# Computed lattice parameter a and density of states near the Fermi level of selected crystals of space group P3m1 that contain ruthenium

For 7 crystals of space group P3m1 that contain ruthenium, the lattice parameter a and density of states near the Fermi level given here were calculated with PBE, using CP2K 2026.2.

<table>
<tr><th>crystal</th><th>a (Å)</th><th>DOS within 0.2 eV of the Fermi level (states/eV per atom)</th></tr>
<tr><td>CoNiRuSi6</td><td>3.86</td><td>0.374</td></tr>
<tr><td>Al6CoNiRu</td><td>4.06</td><td>0.542</td></tr>
<tr><td>RuWN2</td><td>2.88</td><td>0.605</td></tr>
<tr><td>AlRu</td><td>2.81</td><td>0.615</td></tr>
<tr><td>NiIrRu2</td><td>2.71</td><td>1.051</td></tr>
<tr><td>NiCuRu2</td><td>2.68</td><td>1.124</td></tr>
<tr><td>NiRhRu2</td><td>2.71</td><td>1.263</td></tr>
</table>

In general, the lattice parameter a tends to be smaller where the density of states near the Fermi level is higher, though not in every case. Not every pair follows the pattern. For Al6CoNiRu and CoNiRuSi6, the densities of states near the Fermi level are 0.542 states/eV per atom and 0.374 states/eV per atom, so Al6CoNiRu has the higher density of states near the Fermi level, yet the lattice parameters a are 4.06 Å and 3.86 Å, and the lattice parameter a of Al6CoNiRu is the larger one. Among these crystals, Al6CoNiRu has the largest lattice parameter a, at 4.06 Å, and NiCuRu2 the smallest, at 2.68 Å.